This entry collects degree of spin polarisation near the Fermi level, Fermi velocity, maximum atomic spin moment and density of states near the Fermi level for 13 crystals that contain iron. None of the values is measured: I calculated all of them in SIESTA 5.4.2 with vdW-DF-cx. Before these calculations I relaxed the crystal structures with a different method, PBEsol.

\begin{tabular}{lrrrr}
\hline
crystal & degree of spin polarisation (\%) & mean Fermi velocity (×10⁵ m/s) & max. spin moment of an atom (μB) & DOS within 0.2 eV of the Fermi level (states/eV per atom) \\
\hline
MnAlFe2 (Heusler) & 77.28 & 1.087 & 2.198 & 0.593 \\
Fe2CoNi (Heusler) & 80.16 & 2.002 & 2.668 & 1.466 \\
MnFeCoNi (Pmm2) & 27.73 & 2.240 & 2.173 & 1.220 \\
HfFeCoNi (Pmm2) & 66.57 & 2.264 & 2.621 & 0.945 \\
TiFeCoNi (Pmm2) & 54.83 & 2.486 & 2.513 & 0.925 \\
GaFe2Au (P4/mmm) & 53.12 & 2.835 & 2.398 & 0.751 \\
Fe2NiRu (R-3m) & 17.20 & 2.890 & 2.091 & 1.196 \\
FePt (CsCl type) & 82.64 & 3.048 & 3.029 & 1.405 \\
CrFeTeSe (P3m1) & 75.44 & 3.129 & 3.247 & 0.512 \\
FeCo2Ni (P4/mmm) & 49.80 & 3.146 & 2.552 & 0.968 \\
Fe3Pt (Cu3Au type) & 37.96 & 3.191 & 2.597 & 1.148 \\
Fe2NiCu (R-3m) & 41.18 & 3.306 & 2.325 & 0.857 \\
FeCo2Pd (P4/mmm) & 65.57 & 3.410 & 2.731 & 0.916 \\
\hline
\end{tabular}

Where one crystal has a higher degree of spin polarisation near the Fermi level than another, its maximum atomic spin moment is usually larger too. Compare MnAlFe2 and Fe3Pt. Although the degree of spin polarisation near the Fermi level of MnAlFe2 (77.28 %) is higher than that of Fe3Pt (37.96 %), the maximum atomic spin moment of MnAlFe2 (2.198 μB) is smaller than that of Fe3Pt (2.597 μB). I find the largest maximum atomic spin moment for CrFeTeSe and the smallest for Fe2NiRu, at 3.247 μB and 2.091 μB respectively.